# Films with (010) faces and their calculated electron affinity and minimum direct gap

For 11 films with (010) faces, the following table gives the electron affinity and minimum direct gap as calculated with PBE0@PBE in GPAW 26.7.0. The calculations start from crystal structures relaxed with PBE.

\begin{tabular}{lrrrr}
\hline
crystal & crystal structure & film & electron affinity (eV) & minimum direct gap (eV) \\
\hline
Ta2O5(010) & Cmmm & 13.1 Å & 3.78 & 4.43 \\
RuP4(010) & P-1 & 13.2 Å & 4.55 & 1.69 \\
InAlN2(010) & Pmc2\_1 & 17.4 Å & 3.66 & 2.79 \\
Zn2SeS(010) & Pmc2\_1 & 6.8 Å & 3.23 & 3.56 \\
AlGaInP3(010) & Cm & 8.0 Å & 3.44 & 3.00 \\
Cd4SeS3(010) & Cm & 4.2 Å & 3.23 & 3.89 \\
HfO2(010) & P2\_1/c & 5.2 Å & 1.32 & 4.20 \\
Ga5AsP4(010) & Cm & 7.9 Å & 3.44 & 2.84 \\
YF3(010) & Pnma & 10.4 Å & 1.13 & 10.24 \\
TaNbO5(010) & Cm & 9.6 Å & 3.01 & 4.88 \\
AlGaInAs3(010) & Imm2 & 4.2 Å & 3.26 & 2.73 \\
\hline
\end{tabular}

In most cases, a crystal with a larger electron affinity has a smaller minimum direct gap. Ta2O5(010) and AlGaInAs3(010) go against this tendency: Ta2O5(010) has the larger electron affinity (3.78 eV against 3.26 eV), yet its minimum direct gap is larger (4.43 eV against 2.73 eV). Averaged over the 3 crystals that contain phosphorus, the minimum direct gap is 2.51 eV, compared with 4.59 eV for the rest.